Computed volume per atom and density for a set of crystals of space group P4/mmm

For 12 crystals of space group P4/mmm, we report the volume per atom and density as obtained from calculations with PBE, run in the unnamed plane-wave code.

| crystal | volume per atom (Å³) | density (g/cm³) |
|---|---|---|
| TaW5 | 16.4 | 18.5 |
| RuBi | 19.6 | 13.1 |
| Na2W5 | 19.3 | 11.9 |
| GdIrF | 19.5 | 10.5 |
| TaWSi4 | 14.2 | 9.3 |
| Lu4SiF | 24.2 | 8.5 |
| Zr2TaGe2 | 27.2 | 6.2 |
| TiGe4 | 19.5 | 5.8 |
| TaH5 | 9.8 | 5.2 |
| V2BN | 10.5 | 5.0 |
| Se | 30.2 | 4.3 |
| Al2P3 | 16.6 | 2.9 |

Among the crystals listed, the largest volume per atom belongs to Se (30.2 Å³) and the smallest volume per atom to TaH5 (9.8 Å³). There is no evident connection between the density and the volume per atom of the crystals listed here. A crystal's density is its mean atomic mass over its volume per atom. Expressed in u and Å³, this ratio becomes a density in g/cm³ once it is multiplied by 1.6605.